To get a feel for how such data can be read, we start from a table of 9 crystals with the rutile structure. Their elastic constant C13, elastic constant C33, elastic constant C12 and lattice parameter a were calculated with PBEsol in the unnamed code.

\begin{tabular}{lrrrr}
\hline
crystal & C13 (GPa) & C33 (GPa) & C12 (GPa) & a (Å) \\
\hline
GeO2 & 167.2 & 535.85 & 171.88 & 4.4280 \\
ZnF2 & 93.6 & 198.10 & 95.77 & 4.7176 \\
HfO2 & 152.2 & 473.58 & 196.23 & 4.8302 \\
SiO2 & 185.6 & 714.54 & 195.92 & 4.1948 \\
TiO2 & 162.1 & 500.05 & 195.48 & 4.5913 \\
WO2 & 167.5 & 544.79 & 348.76 & 4.9552 \\
VO2 & 164.6 & 435.09 & 243.18 & 4.5361 \\
IrO2 & 217.2 & 667.08 & 280.54 & 4.4716 \\
SnO2 & 143.3 & 403.94 & 161.47 & 4.7692 \\
\hline
\end{tabular}

If we sort the table by elastic constant C13, IrO2 comes out on top with 217.2 GPa, and ZnF2 sits at the bottom with 93.6 GPa. The elastic constant C33 and the elastic constant C13 generally go up together here: where the elastic constant C33 is higher, the elastic constant C13 is usually higher too. An exception can be found in HfO2 and VO2. With 473.58 GPa, HfO2 has a higher elastic constant C33 than VO2 with 435.09 GPa, yet its elastic constant C13 (152.2 GPa) is lower than the elastic constant C13 of VO2 (164.6 GPa).